# Density of states near the Fermi level and electron mean free path at 300 K of crystals that contain carbon

The table gives calculated values for 6 crystals that contain carbon. It shows the density of states near the Fermi level and electron mean free path at 300 K. We used PBEsol in the unnamed plane-wave code for all of them.

```
crystal  structure  DOS within 0.2 eV of the Fermi level (states/eV per atom)  electron mean free path at 300 K (nm)
Zr3C          R-3c                                                       0.89                                      2
Nb2C         P-31m                                                       0.47                                      6
Ta6CN2       P-31m                                                       0.32                                      7
ZrTaC2    I4_1/amd                                                       0.27                                      6
YNiBC       P4/nmm                                                       0.19                                     17
ZrTi2C3       Immm                                                       0.15                                     18
```

In the table, the density of states near the Fermi level ranges from 0.15 states/eV per atom for ZrTi2C3 to 0.89 states/eV per atom for Zr3C. So Zr3C has the highest density of states near the Fermi level and ZrTi2C3 the lowest density of states near the Fermi level. There is a trend in the table. Crystals with a higher density of states near the Fermi level tend to have a shorter electron mean free path at 300 K. Compare Ta6CN2 with ZrTaC2. The density of states near the Fermi level is higher for Ta6CN2 (0.32 states/eV per atom) than for ZrTaC2 (0.27 states/eV per atom). But the electron mean free path at 300 K of Ta6CN2 (7 nm) is longer than that of ZrTaC2 (6 nm).